The following table contains the mean nearest-neighbour distance and bulk modulus of 18 crystals with the zinc-blende structure. All values are calculated, using CHGNet 0.3.0 in the chgnet package.

```json
[
  {"crystal": "CdTe", "mean nearest-neighbour distance (Å)": 2.873, "bulk modulus (GPa)": 27.2},
  {"crystal": "TlAs", "mean nearest-neighbour distance (Å)": 2.737, "bulk modulus (GPa)": 31.2},
  {"crystal": "InAs", "mean nearest-neighbour distance (Å)": 2.679, "bulk modulus (GPa)": 34.9},
  {"crystal": "GaSb", "mean nearest-neighbour distance (Å)": 2.691, "bulk modulus (GPa)": 36.1},
  {"crystal": "CdS", "mean nearest-neighbour distance (Å)": 2.572, "bulk modulus (GPa)": 41.4},
  {"crystal": "InP", "mean nearest-neighbour distance (Å)": 2.580, "bulk modulus (GPa)": 44.4},
  {"crystal": "HgSe", "mean nearest-neighbour distance (Å)": 2.717, "bulk modulus (GPa)": 44.9},
  {"crystal": "CdSe", "mean nearest-neighbour distance (Å)": 2.687, "bulk modulus (GPa)": 50.1},
  {"crystal": "ZnS", "mean nearest-neighbour distance (Å)": 2.359, "bulk modulus (GPa)": 56.1},
  {"crystal": "AlAs", "mean nearest-neighbour distance (Å)": 2.483, "bulk modulus (GPa)": 56.7},
  {"crystal": "MgTe", "mean nearest-neighbour distance (Å)": 2.818, "bulk modulus (GPa)": 57.3},
  {"crystal": "HgS", "mean nearest-neighbour distance (Å)": 2.598, "bulk modulus (GPa)": 59.3},
  {"crystal": "CuCl", "mean nearest-neighbour distance (Å)": 2.338, "bulk modulus (GPa)": 62.2},
  {"crystal": "SiSn", "mean nearest-neighbour distance (Å)": 2.623, "bulk modulus (GPa)": 77.4},
  {"crystal": "AlP", "mean nearest-neighbour distance (Å)": 2.387, "bulk modulus (GPa)": 93.8},
  {"crystal": "BAs", "mean nearest-neighbour distance (Å)": 2.099, "bulk modulus (GPa)": 104.3},
  {"crystal": "GeC", "mean nearest-neighbour distance (Å)": 1.994, "bulk modulus (GPa)": 203.5},
  {"crystal": "SiC", "mean nearest-neighbour distance (Å)": 1.896, "bulk modulus (GPa)": 219.2}
]
```

Of the crystals in the table, CdTe has the largest mean nearest-neighbour distance (2.873 Å) and SiC the smallest (1.896 Å). There is a general tendency for the mean nearest-neighbour distance to be smaller in crystals whose bulk modulus is higher. The tendency does not hold for MgTe and CdS. Although the bulk modulus of MgTe is higher (57.3 GPa, compared with 41.4 GPa), its mean nearest-neighbour distance of 2.818 Å is larger than the 2.572 Å of CdS. Another exception concerns SiSn and ZnS. Of the two, SiSn has the higher bulk modulus, 77.4 GPa as opposed to 56.1 GPa. Its mean nearest-neighbour distance, however, is larger than that of ZnS, at 2.623 Å against 2.359 Å.